## Computed band gap and electron affinity of sheets that contain tellurium

The table lists band gap and electron affinity for 12 sheets that contain tellurium. All values were calculated with PBEsol in the unnamed code.

```
crystal,band gap (eV),electron affinity (eV)
Sc2TeSeS,0.9,4.6
W3Te2Se4,1.4,3.5
ThTe2I2,1.4,4.1
Ge3BiSb5Te12,0.8,4.1
Sc2Te3,0.4,4.8
Bi2Sb2Te4SeS,0.7,4.4
BiSbTe2Se,0.7,4.5
HfTe2I2,1.1,4.2
MoTe2,1.2,3.7
ThTe3,0.6,5.0
Bi3SbTe6,0.8,4.4
BiSbTe2S,0.8,4.4
```

A larger electron affinity mostly goes with a smaller band gap. This is a tendency, not a strict rule. One exception is Sc2TeSeS. Its electron affinity of 4.6 eV exceeds the 4.4 eV of Bi2Sb2Te4SeS. Its band gap, 0.9 eV, is nevertheless larger than the 0.7 eV of Bi2Sb2Te4SeS.